For 15 chlorine-doped crystals, the change in volume per atom and substitution energy given below were calculated with PET-OMat-S+D3(BJ) using UPET 0.3.1.

| crystal | crystal structure | defect | change in volume (%) | substitution energy (eV) |
|---|---|---|---|---|
| W2SeS3 | P3m1 | Cl-doped, cell of 24 atoms | -0.62 | 0.2 |
| ZrHfSe4 | P-3m1 | Cl-doped, cell of 36 atoms | -0.54 | -0.8 |
| HfSnSeS3 | P3m1 | Cl-doped, cell of 24 atoms | -0.53 | -0.3 |
| WSe2 | P6_3/mmc | Cl-doped, cell of 24 atoms | -0.28 | 0.3 |
| WMo3Se3S5 | Pm | Cl-doped, cell of 24 atoms | -0.27 | 0.0 |
| ZrHfSe2S2 | P-3m1 | Cl-doped, cell of 24 atoms | -0.22 | -0.5 |
| K3SbSe4 | R3c | Cl-doped, cell of 32 atoms | -0.13 | -1.5 |
| MgZnTe2 | P-4m2 | Cl-doped, cell of 32 atoms | 0.17 | -0.6 |
| MoS2 | P6_3/mmc | Cl-doped, +1.5% biaxial strain in the (0001) plane, cell of 24 atoms | 0.21 | 0.4 |
| GaSe | R3m | Cl-doped, −1% biaxial strain in the (0001) plane, cell of 28 atoms | 0.51 | -0.2 |
| ZnHgSeS | Pmm2 | Cl-doped, cell of 32 atoms | 0.54 | -0.6 |
| Bi2Se3 | R-3m | Cl-doped, cell of 35 atoms | 0.56 | -0.8 |
| CdSe | zinc blende | Cl-doped, cell of 32 atoms | 0.64 | -0.4 |
| Sb2TeSe2 | R3m | Cl-doped, cell of 35 atoms | 0.73 | -0.7 |
| ZnCdSeS | Pmm2 | Cl-doped, cell of 32 atoms | 1.40 | 0.2 |

The substitution energy of these crystals shows no clear dependence on their change in volume per atom. The 3 crystals that contain tungsten have a mean substitution energy of 0.2 eV, the others one of -0.5 eV. Defect energies are for neutral defects, with atoms exchanged with the pure elements.